This table holds 10 crystals that contain selenium. Each row gives the longitudinal speed of sound, bulk modulus, Poisson's ratio and elastic constant C11, calculated with revPBE+D3(BJ) in CP2K.

| crystal | longitudinal speed of sound (km/s) | bulk modulus (GPa) | Poisson's ratio | C11 (GPa) |
|---|---|---|---|---|
| Cd3Hg2SeS4 (R3m) | 3.48 | 56.69 | 0.398 | 79.14 |
| Cd2HgSe2S (I-4m2) | 3.36 | 53.68 | 0.394 | 75.65 |
| Cd2SeS (P-4m2) | 3.70 | 54.00 | 0.389 | 77.36 |
| Cd5TeSe4 (I-4m2) | 3.37 | 48.35 | 0.387 | 69.76 |
| CdSe (zinc blende) | 3.51 | 52.19 | 0.386 | 61.04 |
| Cd2HgTe2Se (I-4m2) | 3.06 | 45.41 | 0.384 | 66.42 |
| Zn2Cd3SeS4 (R3m) | 4.21 | 62.42 | 0.372 | 88.14 |
| Zn2Hg2SeS3 (P3m1) | 3.65 | 61.22 | 0.368 | 79.90 |
| AgSe3 (Im-3m) | 4.07 | 82.40 | 0.358 | 137.17 |
| Zn2SeS (P-4m2) | 4.80 | 72.73 | 0.324 | 120.49 |

At the top of the elastic constant C11 scale stands AgSe3, with 137.17 GPa. At the bottom stands CdSe, with 61.04 GPa. The table shows a trend. The elastic constant C11 is usually higher in crystals whose bulk modulus is higher. An exception is CdSe against Cd5TeSe4. Its bulk modulus is higher (52.19 GPa against 48.35 GPa), yet its elastic constant C11 is lower (61.04 GPa against 69.76 GPa). The mean elastic constant C11 is 73.93 GPa for the 7 crystals that contain cadmium and 112.52 GPa for all others.